Calculated density and mean nearest-neighbour distance of crystals of space group Pmm2 that contain antimony

We calculated the density and mean nearest-neighbour distance for 7 crystals of space group Pmm2 that contain antimony and collected the results in the table below. The method was RPBE, and the program was SIESTA. Note for beginners: the mean atomic mass was obtained from the chemical formula alone, not from the calculations.

```
crystal   mean atomic mass (u)  density (g/cm³)  mean nearest-neighbour distance (Å)
Ta3SbO10                  58.9             6.74                                1.957
AlInSbN                   69.4             5.25                                2.229
AlInSbP                   73.6             4.23                                2.577
AlInSbAs                  84.6             4.56                                2.650
GaInSbAs                  95.3             5.04                                2.674
AlIn3Sb4                 107.3             4.93                                2.818
InAlSb2                   96.3             5.89                                2.986
```

When we sorted the crystals by mean nearest-neighbour distance, the mean atomic mass mostly rose along with it: where the mean nearest-neighbour distance was larger, the mean atomic mass was usually higher too. The trend breaks for InAlSb2 and AlIn3Sb4. Although the mean nearest-neighbour distance of InAlSb2 is larger (2.986 Å, compared with 2.818 Å for AlIn3Sb4), the mean atomic mass of InAlSb2 is lower (96.3 u, compared with 107.3 u). Looking down the mean nearest-neighbour distance column, we found the largest value for InAlSb2 (2.986 Å) and the smallest for Ta3SbO10 (1.957 Å).